We list 14 films with (001) faces in the table below. Each row shows the electron affinity and minimum direct gap of one crystal. These values were computed with PBEsol in VASP 6.6.1.

```
crystal         crystal structure                     film  electron affinity (eV)  minimum direct gap (eV)
SrF2(001)                    Pnma                   11.1 Å                    1.03                      6.3
MgZr2O5(001)                 Cmcm                    5.2 Å                    1.97                      3.8
Zr2Hf3O10(001)                  –   8 Å, Zr at the surface                    2.06                      3.0
CsSrBr3(001)                 Pnma                    4.0 Å                    2.23                      3.8
Si2Te3O10(001)                  –   9 Å, Si at the surface                    3.14                      3.3
ZrSiO4(001)                     –   13 Å, O at the surface                    3.33                      4.2
ZrTiO4(001)                  P2/c                    5.1 Å                    3.34                      2.6
Ge(001)                  P4_32_12          5.3 Å, H-capped                    3.39                      2.0
In3Tl2I5(001)                   –  12 Å, Tl at the surface                    3.53                      1.6
HfGeO4(001)                I4_1/a                   10.4 Å                    3.85                      3.9
TaAlO4(001)                     –   10 Å, O at the surface                    3.85                      3.0
CdAs(001)                    Pbca                    8.0 Å                    3.90                      0.8
Si(001)                      Cmcm         12.7 Å, H-capped                    3.92                      0.5
GeO2(001)                  rutile                   11.6 Å                    6.25                      0.7
```

The largest minimum direct gap belongs to SrF2(001). The smallest minimum direct gap belongs to Si(001). As a rule, a larger minimum direct gap goes with a smaller electron affinity in this table. HfGeO4(001) and Zr2Hf3O10(001) form an exception. HfGeO4(001) has the larger minimum direct gap of the two, with 3.9 eV against 3.0 eV. Its electron affinity, however, is larger, with 3.85 eV against 2.06 eV. The comparison of ZrSiO4(001) with MgZr2O5(001) also runs against the tendency. The minimum direct gap is 4.2 eV for ZrSiO4(001) and 3.8 eV for MgZr2O5(001), so it is larger for ZrSiO4(001). The electron affinity is 3.33 eV for ZrSiO4(001) and 1.97 eV for MgZr2O5(001), so it is larger for ZrSiO4(001).